Below are calculated values of the density of states near the Fermi level and work function for 16 films that contain titanium. The method throughout was LDA, run in CP2K 2026.2. The crystal structures had been relaxed beforehand with PBE.

| crystal | crystal structure | film | DOS within 0.2 eV of the Fermi level (states/eV per atom) | work function (eV) |
|---|---|---|---|---|
| TiCu(110) | P4/nmm | 4.4 Å | 1.24 | 4.4 |
| TiMo5(101) | P4/mmm | 6.0 Å | 1.14 | 4.2 |
| Zr3TiN2(010) | Amm2 | 7.7 Å | 0.93 | 3.7 |
| TiMo3CN(100) | Imm2 | 6.4 Å | 0.91 | 4.4 |
| Ti3Se4(0001) | P6_3/m | 7.1 Å | 0.91 | 4.8 |
| ZrTiN(010) | Cmmm | 15.4 Å | 0.83 | 3.6 |
| TiMoC(11-20) | P3m1 | 7.5 Å | 0.79 | 3.8 |
| TiSiGe(001) | C2/c | 8.7 Å | 0.77 | 4.0 |
| TiCo6Ge6(10-11) | P6/mmm | 11.4 Å | 0.76 | 4.8 |
| TiMoSi2Ge2(110) | F222 | 6.3 Å | 0.66 | 4.5 |
| Ti4InSbC2(11-20) | P-6m2 | 8.0 Å | 0.65 | 4.0 |
| TiSi2(001) | Fddd | 10.7 Å | 0.58 | 4.0 |
| ZrTi3N4(010) | C2/m | 7.7 Å | 0.53 | 3.4 |
| Ti3CN2(10-10) | P-3m1 | 7.9 Å | 0.41 | 4.1 |
| Ti4O5(100) | I4/m | 6.6 Å | 0.39 | 2.7 |
| TiC(001) | rock salt | 6.5 Å | 0.19 | 4.9 |

Of the crystals listed, TiCu(110) has the highest density of states near the Fermi level, at 1.24 states/eV per atom, whilst TiC(001) has the lowest, at 0.19 states/eV per atom. Sorting by work function does not bring the density of states near the Fermi level into any recognisable order here.